The following table gives calculated values for 7 crystals that contain lead: the degrees of spin polarisation near the Fermi level, obtained with PBEsol in FLEUR. The geometry of each crystal was taken from a previous relaxation with r2SCAN. The mean atomic mass is simply worked out from the formula, not obtained from the calculations.

| crystal | degree of spin polarisation (%) | mean atomic mass (u) |
|---|---|---|
| CrPbO3 (cubic perovskite) | 99.7 | 61 |
| VPb2O4 (I4/mmm) | 86.0 | 76 |
| FeCo2Pb (Heusler) | 70.2 | 95 |
| TaFePb2O6 (P4/mmm) | 48.3 | 75 |
| Fe2CoPb (F-43m) | 44.1 | 94 |
| Mn3Pb (Cu3Au type) | 42.4 | 93 |
| Ru3Pb2Se2 (R-3m) | 30.9 | 125 |

Of the crystals in the table, CrPbO3 has the highest degree of spin polarisation near the Fermi level (99.7 %) and Ru3Pb2Se2 has the lowest degree of spin polarisation near the Fermi level (30.9 %). The degree of spin polarisation near the Fermi level mostly runs against the mean atomic mass: crystals with a higher mean atomic mass generally show a lower degree of spin polarisation near the Fermi level. Not every pair follows the tendency. FeCo2Pb has the higher mean atomic mass (95 u, compared with 93 u for Mn3Pb), yet its degree of spin polarisation near the Fermi level is higher (70.2 %, compared with 42.4 %).